### Computed band gap and effective hole mass of crystals that contain zirconium

For 7 crystals that contain zirconium, the band gap and effective hole mass were calculated with WC using FLEUR, and the results are collected in the table. All structures used here had first been relaxed with PBEsol. The column for mean atomic mass was filled in from the formulas, not from the calculations.

| crystal | structure | mean atomic mass (u) | band gap (eV) | hole mass (mₑ) |
|---|---|---|---|---|
| Zr3SnC4 | P-43m | 55.1 | 0.3 | 0.938 |
| SrZrAl2O6 | P4/mmm | 32.9 | 1.7 | 0.786 |
| Zr3N4 | I-43d | 47.1 | 0.8 | 0.717 |
| ZrSn3C4 | P-43m | 61.9 | 1.7 | 0.707 |
| ZrNiGe | half-Heusler | 74.2 | 0.7 | 0.595 |
| ZrSnC2 | P-4m2 | 58.5 | 0.3 | 0.552 |
| ZrTiPb2O6 | Fm-3m | 64.9 | 2.3 | 0.442 |

The effective hole mass and the mean atomic mass mostly ran in opposite directions: crystals with a larger effective hole mass generally showed a lower mean atomic mass. Comparing Zr3SnC4 with SrZrAl2O6 went against the tendency: the effective hole mass of Zr3SnC4 was larger (0.938 mₑ against 0.786 mₑ), yet its mean atomic mass was higher (55.1 u against 32.9 u). Zr3SnC4 gave the largest effective hole mass of all the crystals listed (0.938 mₑ), and ZrTiPb2O6 gave the smallest effective hole mass (0.442 mₑ).